Densities, crystals that contain hydrogen

For 11 crystals that contain hydrogen, densities as calculated with PBE using VASP. Unlike the other columns, mean atomic mass follows directly from the formula.

```
crystal          mean atomic mass (u)  density (g/cm³)
Ga6H (R3)                       59.91              5.8
CuBiH3 (R-3c)                   55.11              7.1
PtH6C2 (Fm-3m)                  25.02              7.5
Sn2H3Br (P-4m2)                 53.39              4.6
CuOsH6 (Fm-3m)                  32.48              5.6
CuH3 (P4/mmm)                   16.64              5.2
RbH3 (Cmm2)                     22.12              2.5
SmH3 (P6_3/mmc)                 38.35              6.1
BaZn2H6 (Fm-3m)                 30.46              3.9
HfH6 (Pm-3m)                    26.36              8.3
Li3TeH (Pm-3m)                  29.89              3.4
```

Between density and mean atomic mass there is no clear trend in these data. The highest density belongs to HfH6 at 8.3 g/cm³, the lowest density to RbH3 at 2.5 g/cm³.